The table below holds the minimum direct gaps of 10 crystals of space group Pmmm, obtained from LDA calculations performed in GPAW. Before the calculations, each crystal structure was relaxed with r2SCAN. Mean atomic masses follow from the composition and are not outputs of the calculations.

| crystal | minimum direct gap (eV) | mean atomic mass (u) |
|---|---|---|
| SiGeO4 | 3.1 | 27 |
| TiGeO4 | 1.3 | 31 |
| GeSnO4 | 0.8 | 43 |
| GeSn3O8 | 0.7 | 46 |
| BaSrTiSnO6 | 2.9 | 49 |
| Y3ScIn2N6 | 0.3 | 52 |
| W3MoO12 | 0.3 | 52 |
| BaSrHfTiO6 | 2.4 | 55 |
| Pb4SeS3 | 0.2 | 125 |
| Pb8Se5S3 | 0.2 | 134 |

The 7 crystals that contain oxygen have a mean minimum direct gap of 1.6 eV, the others one of 0.2 eV. Crystals with a higher mean atomic mass tend to have a smaller minimum direct gap. Compared with GeSn3O8, BaSrHfTiO6 has a higher mean atomic mass, 55 u against 46 u, and nevertheless a larger minimum direct gap, 2.4 eV against 0.7 eV.